## Calculated densities of states near the Fermi level for crystals that contain titanium

We calculated densities of states near the Fermi level for 9 crystals that contain titanium with PBE in VASP, and the results are collected in the table below. All structures used here come from an earlier relaxation with PBEsol. The mean atomic mass column is worked out from the formula and is not an output of the calculations.

\begin{tabular}{lrr}
\hline
crystal & mean atomic mass (u) & DOS within 0.2 eV of the Fermi level (states/eV per atom) \\
\hline
HfTi2CN2 (I4mm) & 52 & 0.32 \\
ZrTi4N5 (I4/m) & 35 & 0.44 \\
Sr2TiCoO6 (P4/mmm) & 38 & 0.44 \\
Ti4CN (I-4m2) & 36 & 0.53 \\
CsTiBr3 (P6\_3/mmc) & 84 & 0.55 \\
TiCoNi2Ge4 (Pm) & 64 & 0.57 \\
Ti3AlN4 (P3m1) & 28 & 0.61 \\
TiTaAl2 (P4/mmm) & 71 & 0.62 \\
TiAl (C2/m) & 37 & 0.66 \\
\hline
\end{tabular}

There is no obvious pattern connecting density of states near the Fermi level with mean atomic mass in the table. If we split the table, the 3 crystals that contain aluminium come to 0.63 states/eV per atom on average for density of states near the Fermi level, and the remaining ones to 0.47 states/eV per atom.